## Crystals of space group P2/m that contain tin: lattice parameter b and transverse speed of sound

This table gives the lattice parameter b and transverse speed of sound of 6 crystals of space group P2/m that contain tin as calculated with SevenNet-0 in SevenNet 0.13.0.

| crystal | b (Å) | transverse speed of sound (km/s) |
|---|---|---|
| Sn4Pb2Te3Se3 | 4.46 | 1.6 |
| Sn4TeSeS2 | 4.25 | 1.8 |
| Ni3Ag3Au2Sn4 | 4.19 | 1.0 |
| BaSrHfSnO6 | 4.18 | 3.4 |
| Cu3Ag3Au2Sn4 | 4.11 | 0.9 |
| Hf2GeSnO8 | 3.16 | 3.4 |

Sorting by transverse speed of sound does not put the lattice parameter b values into any recognisable order. The largest lattice parameter b in this set belongs to Sn4Pb2Te3Se3 (4.46 Å) and the smallest to Hf2GeSnO8 (3.16 Å).

These results say nothing about whether every crystal listed can be made. Some are known only from calculations.